Calculated volume per atom, formation energy and density of states near the Fermi level for crystals of space group Pmmn

For 9 crystals of space group Pmmn, we calculated the volume per atom, formation energy and density of states near the Fermi level with PBEsol, running VASP 6.6.1. Here is what came out. The mean atomic mass is given by the formula of each crystal and is not an output of the calculations.

| crystal | mean atomic mass (u) | volume per atom (Å³) | formation energy (eV/atom) | DOS within 0.2 eV of the Fermi level (states/eV per atom) |
|---|---|---|---|---|
| Cu3Ge | 66 | 12.252 | -0.04 | 0.274 |
| Cu3Pb | 99 | 15.303 | 0.16 | 0.289 |
| ZnCuO2 | 40 | 9.489 | -0.89 | 0.719 |
| Cu3Ag | 75 | 12.741 | 0.08 | 0.328 |
| ZrTiGe2 | 71 | 17.213 | -0.61 | 0.407 |
| Ti2CN | 30 | 9.598 | -1.47 | 0.284 |
| Cu3Sn | 77 | 13.857 | -0.02 | 0.265 |
| PtIr3 | 193 | 14.305 | 0.05 | 1.054 |
| Ag3Au | 130 | 16.711 | -0.04 | 0.242 |

The volume per atom is largest for ZrTiGe2 and smallest for ZnCuO2, with values of 17.213 Å³ and 9.489 Å³. Where the mean atomic mass is higher, the volume per atom is usually larger too. The trend does not hold for PtIr3 compared with ZrTiGe2. With 193 u against 71 u, PtIr3 has the higher mean atomic mass, but its volume per atom of 14.305 Å³ is smaller than that of ZrTiGe2, which is 17.213 Å³. The volume per atom grows steadily along Cu3Ge 12.252 Å³, Cu3Sn 13.857 Å³, Cu3Pb 15.303 Å³, where only one element moves down its group.